For 9 crystals of space group P2/m, the effective electron mass and minimum direct gap were calculated with r2SCAN in GPAW. The values are given below. Unlike the other columns, the mean atomic mass is fixed by the formula.

| crystal | electron mass (mₑ) | minimum direct gap (eV) | mean atomic mass (u) |
|---|---|---|---|
| AlIn3Cu4O8 | 0.52 | 0.91 | 47.10 |
| Sc5InN6 | 0.33 | 0.94 | 35.30 |
| Y3Sc2InN6 | 0.31 | 0.98 | 46.29 |
| InCdS2Cl | 0.22 | 1.20 | 65.36 |
| GaCdS2Cl | 0.23 | 1.21 | 56.34 |
| HfCd4SnO8 | 0.22 | 1.54 | 62.49 |
| AlCdS2Cl | 0.28 | 2.09 | 47.79 |
| Ca4SnPbO8 | 0.45 | 2.62 | 43.87 |
| Mg7ZnO8 | 0.38 | 4.72 | 22.72 |

The mean atomic mass does not follow the minimum direct gap in any clear way here.